In this table you will find 7 crystals of space group P2. I computed their band gaps with AM05, running VASP. I should add that the structures themselves were relaxed earlier with PBE, not with the method used for these values. The column with the mean atomic mass needs no calculation, since the formula already fixes it.

```
crystal        mean atomic mass (u)  band gap (eV)
ZrSiGeO6                         32           4.50
SiGeSnO6                         35           2.77
HfSiGeO6                         42           4.32
SiGePbO6                         45           1.50
Hf2TiSnO8                        54           3.01
GeSnBi2Sb2S8                     79           0.00
GeSnBi2Sb2Se8                   106           0.00
```

As a rough rule, the larger the band gap, the lower the mean atomic mass, with some exceptions. I would point to HfSiGeO6 and SiGeSnO6 as a case that goes against this. Although HfSiGeO6 has the larger band gap (4.32 eV, compared with 2.77 eV), its mean atomic mass (42 u) is higher than that of SiGeSnO6 (35 u). Splitting the table into the 4 crystals that contain silicon and the rest, I find mean values of band gap of 3.27 eV and 1.00 eV.